The following table collects the calculated band gap, lattice parameter c and mean nearest-neighbour distance of 6 crystals of space group P6_3mc that contain carbon. The calculations were carried out in VASP 6.6.1 at the r2SCAN+D3(BJ) level.

| crystal | band gap (eV) | c (Å) | mean nearest-neighbour distance (Å) |
|---|---|---|---|
| GeSiC2 | 2.68 | 10.3180 | 1.8997 |
| SiSnC2 | 1.94 | 10.9362 | 1.9445 |
| SiPbC2 | 0.88 | 11.3329 | 1.9664 |
| VBiC2 | 0.23 | 14.1144 | 2.0171 |
| TaBiC2 | 0.98 | 14.7546 | 2.1181 |
| TaSbC2 | 0.00 | 14.9299 | 2.0962 |

- The lattice parameter c and the band gap tend to move in opposite directions across the table.
- Of TaBiC2 and SiPbC2, it is TaBiC2 that has the larger lattice parameter c (14.7546 Å, against 11.3329 Å for SiPbC2). Its band gap, however, is larger: 0.98 eV against 0.88 eV.
- Averaged over the 3 crystals that contain silicon, the band gap is 1.83 eV, compared with 0.40 eV for the others.